The table below lists the density, elastic constant C13 and maximum zone-centre phonon frequency without LO shift of 12 crystals that contain indium, as calculated with SevenNet-l3i5 in SevenNet 0.13.0. The mean atomic mass in the table is not a result of the calculations. It follows directly from the chemical formula.

| crystal | density (g/cm³) | C13 (GPa) | mean atomic mass (u) | max. phonon at Γ, no LO shift (cm⁻¹) |
|---|---|---|---|---|
| AlInCu2O4 (P-3m1) | 5.7 | 102.55 | 42 | 741.2 |
| In2GeSnO6 (R3) | 6.5 | 88.80 | 52 | 578.4 |
| GaIn2AsN4 (I-4) | 6.2 | 107.19 | 54 | 561.5 |
| Y2ScInN4 (I4/mmm) | 6.0 | 102.31 | 49 | 500.6 |
| YScIn2N4 (I4/mmm) | 6.6 | 100.50 | 52 | 468.3 |
| In4AsP3 (P3m1) | 4.8 | 31.73 | 78 | 329.4 |
| AlInSe3 (P6_3/mmc) | 5.0 | 37.84 | 76 | 326.8 |
| In6Sb3As2P (P31m) | 5.3 | 28.65 | 103 | 296.8 |
| Al5In2Sb7 (I-4m2) | 4.5 | 33.77 | 87 | 279.5 |
| Zr6In2Ni (P-62m) | 7.1 | 79.38 | 93 | 203.8 |
| In4Ni (I4/mmm) | 7.6 | 36.61 | 104 | 126.7 |
| In2AuSn (P3m1) | 8.7 | 39.59 | 136 | 115.6 |

In most cases, the crystals whose elastic constant C13 is higher are those whose mean atomic mass is lower. One exception is In2AuSn. Its elastic constant C13 of 39.59 GPa exceeds the 31.73 GPa of In4AsP3, while its mean atomic mass, at 136 u, is higher than that of In4AsP3, at 78 u. A second exception is found in GaIn2AsN4 and Y2ScInN4: GaIn2AsN4 has the higher elastic constant C13 (107.19 GPa against 102.31 GPa), yet its mean atomic mass of 54 u is higher than that of Y2ScInN4, which is 49 u. Grouping the table, we obtain a mean elastic constant C13 of 103.33 GPa for the 3 crystals that contain nitrogen and of 53.21 GPa for all others. The elastic constant C13 is highest for GaIn2AsN4, which reaches 107.19 GPa, and lowest for In6Sb3As2P, which has 28.65 GPa.